# Energy of the first bright exciton and reflectance at 589 nm of crystals of three elements

The values below are calculated, not measured. They give the energy of the first bright exciton and reflectance at 589 nm of 12 crystals of three elements, from G0W0+BSE runs in VASP. The crystal structures were relaxed beforehand with HSE06.

```json
[
  {"crystal": "GeCO4 (I-4)", "first bright exciton (eV)": 7.545, "reflectance at 589 nm (%)": 6.88},
  {"crystal": "KCdF3 (cubic perovskite)", "first bright exciton (eV)": 6.614, "reflectance at 589 nm (%)": 3.80},
  {"crystal": "RbCdF3 (cubic perovskite)", "first bright exciton (eV)": 6.583, "reflectance at 589 nm (%)": 4.26},
  {"crystal": "CsCdF3 (cubic perovskite)", "first bright exciton (eV)": 6.357, "reflectance at 589 nm (%)": 5.30},
  {"crystal": "SiGeO4 (I-4)", "first bright exciton (eV)": 6.329, "reflectance at 589 nm (%)": 4.63},
  {"crystal": "NaCdF3 (cubic perovskite)", "first bright exciton (eV)": 6.249, "reflectance at 589 nm (%)": 3.40},
  {"crystal": "TiGeO4 (I-4)", "first bright exciton (eV)": 5.875, "reflectance at 589 nm (%)": 5.95},
  {"crystal": "Li3NbO4 (I-43m)", "first bright exciton (eV)": 5.332, "reflectance at 589 nm (%)": 10.57},
  {"crystal": "GeSnO4 (I-4)", "first bright exciton (eV)": 5.217, "reflectance at 589 nm (%)": 6.33},
  {"crystal": "PbTiO3 (P4mm)", "first bright exciton (eV)": 4.671, "reflectance at 589 nm (%)": 16.54},
  {"crystal": "Si5SnN8 (Pm)", "first bright exciton (eV)": 4.662, "reflectance at 589 nm (%)": 13.37},
  {"crystal": "TaTlF8 (Amm2)", "first bright exciton (eV)": 3.352, "reflectance at 589 nm (%)": 7.04}
]
```

The energy of the first bright exciton ranges from 3.352 eV for TaTlF8 to 7.545 eV for GeCO4. In most cases, a crystal with a higher energy of the first bright exciton has a lower reflectance at 589 nm. This is a tendency, not a law. Compare GeCO4 and NaCdF3: energy of the first bright exciton 7.545 eV and 6.249 eV, reflectance at 589 nm 6.88 % and 3.40 %. Here the crystal with the higher energy of the first bright exciton has the higher reflectance at 589 nm, against the trend. Going down a group changes one element in NaCdF3 6.249 eV, KCdF3 6.614 eV, RbCdF3 6.583 eV, CsCdF3 6.357 eV. The energy of the first bright exciton does not simply rise or fall. Split the table in two. The 4 crystals that contain cadmium have a mean energy of the first bright exciton of 6.451 eV. The remaining ones average 5.373 eV.